## Data set: maximum atomic spin moment and maximum gap near the Fermi level of point defects in crystals that contain sodium

This data set lists the maximum atomic spin moment and maximum gap near the Fermi level of 7 point defects in crystals that contain sodium. All values were calculated with PBE in Quantum ESPRESSO.

| crystal | crystal structure | defect | max. spin moment of an atom (μB) | max. gap near the Fermi level (eV) |
|---|---|---|---|---|
| Na5MnO4 | Pmn2_1 | 6.25% N | 2.783 | 0.5 |
| Na3CoO3 | I-43m | Sn-doped, cell of 28 atoms | 2.540 | 0.7 |
| Na3BN2 | P2_1/c | Hg-doped, cell of 24 atoms | 0.370 | 0.9 |
| NaLi3C4 | Pmm2 | P-doped, cell of 32 atoms | 0.221 | 2.5 |
| Na2WO4 | spinel | Nb-doped, cell of 28 atoms | 0.188 | 4.8 |
| NaLi3H4 | Pm-3m | Hg-doped, cell of 64 atoms | 0.115 | 2.2 |
| NaLiNb2O6 | R3 | 12.5% Ti | 0.095 | 3.0 |

Crystals with a larger maximum gap near the Fermi level generally have a smaller maximum atomic spin moment, although the pattern is not without exceptions. One counter-example is P-doped NaLi3C4, whose maximum gap near the Fermi level of 2.5 eV is larger than the 2.2 eV of Hg-doped NaLi3H4. Even so, its maximum atomic spin moment is larger, at 0.221 μB compared with 0.115 μB. The largest maximum gap near the Fermi level in the table belongs to Nb-doped Na2WO4 (4.8 eV), and the smallest to Na5MnO4 with 6.25% N (0.5 eV).